## Calculated volume per atom and bulk modulus for crystals that contain zirconium

The values in the following table are volume per atom and bulk modulus for 17 crystals that contain zirconium, all computed with PET-OMAD-S in UPET.

```
crystal     structure  volume per atom (Å³)  bulk modulus (GPa)
SrZrAl2Ge2       Imm2                20.685                  76
Zr2Al3Ga3       I-4m2                16.722                  97
MgScZr6Si8         C2                17.327                 121
ZrPtGe2        Pmn2_1                17.337                 122
Zr3TiSi4           Pm                16.640                 138
ZrHf3P3C         Amm2                16.233                 158
ZrTaWSi6           P2                14.505                 169
ZrWN           P4/nmm                13.961                 173
ZrSn3O8           R-3                11.266                 213
Zr3SnO8           R-3                11.442                 216
ZrTiC2           C2/m                11.356                 227
Zr2HfCN2         C2/c                11.950                 235
ZrHfAlN3         I4mm                10.730                 241
Zr3Ti4N7         C2/m                10.420                 248
Zr2HfN3         P-3m1                11.644                 251
Zr3Hf2N5         R-3m                11.620                 251
ZrNb7N8          Cmmm                10.641                 296
```

In most pairs of crystals, the one with the larger volume per atom has the lower bulk modulus. For Zr2HfN3 and ZrSn3O8 the order is different: Zr2HfN3 has the larger volume per atom (11.644 Å³ versus 11.266 Å³), while its bulk modulus (251 GPa) is higher than that of ZrSn3O8 (213 GPa). ZrNb7N8 has the highest bulk modulus here, at 296 GPa, and SrZrAl2Ge2 the lowest, at 76 GPa.